**Calculated distance to the site's neighbours and change in volume per atom for point defects in crystals that contain iridium**

This table holds distance to the site's neighbours and change in volume per atom of 9 point defects in crystals that contain iridium, each computed with PBEsol using VASP.

<table>
<tr><th>crystal</th><th>crystal structure</th><th>defect</th><th>mean distance to neighbours (Å)</th><th>change in volume (%)</th></tr>
<tr><td>IrO2</td><td>rutile</td><td>25% Ga, +0.75% biaxial strain in the (001) plane</td><td>1.98</td><td>-1.127</td></tr>
<tr><td>Al4Co2CuIr</td><td>R-3m</td><td>Fe-doped, cell of 32 atoms</td><td>2.46</td><td>-0.825</td></tr>
<tr><td>TiIrO4</td><td>Cmmm</td><td>Ga-doped, cell of 24 atoms</td><td>1.98</td><td>-0.820</td></tr>
<tr><td>PtIr</td><td>Pmmn</td><td>Cu-doped, cell of 32 atoms</td><td>2.72</td><td>-0.637</td></tr>
<tr><td>IrSb3</td><td>Im-3</td><td>Rh-doped, cell of 32 atoms</td><td>2.61</td><td>-0.138</td></tr>
<tr><td>AlIr</td><td>CsCl type</td><td>Fe-doped, cell of 32 atoms</td><td>2.60</td><td>-0.121</td></tr>
<tr><td>PdIrSi2</td><td>Pmn2_1</td><td>25% Zn</td><td>2.64</td><td>0.341</td></tr>
<tr><td>NiIrAs</td><td>P4/nmm</td><td>12.5% Cu</td><td>2.59</td><td>0.674</td></tr>
<tr><td>Al2CuIr</td><td>Cmme</td><td>In-doped, +1.2% biaxial strain in the (010) plane, cell of 32 atoms</td><td>2.76</td><td>1.078</td></tr>
</table>

In most cases a larger distance to the site's neighbours comes with a larger change in volume per atom. Not every pair follows this. For Cu-doped PtIr the distance to the site's neighbours is 2.72 Å, for NiIrAs with 12.5% Cu it is 2.59 Å, yet the change in volume per atom of Cu-doped PtIr, at -0.637 %, is smaller than the 0.674 % of NiIrAs with 12.5% Cu.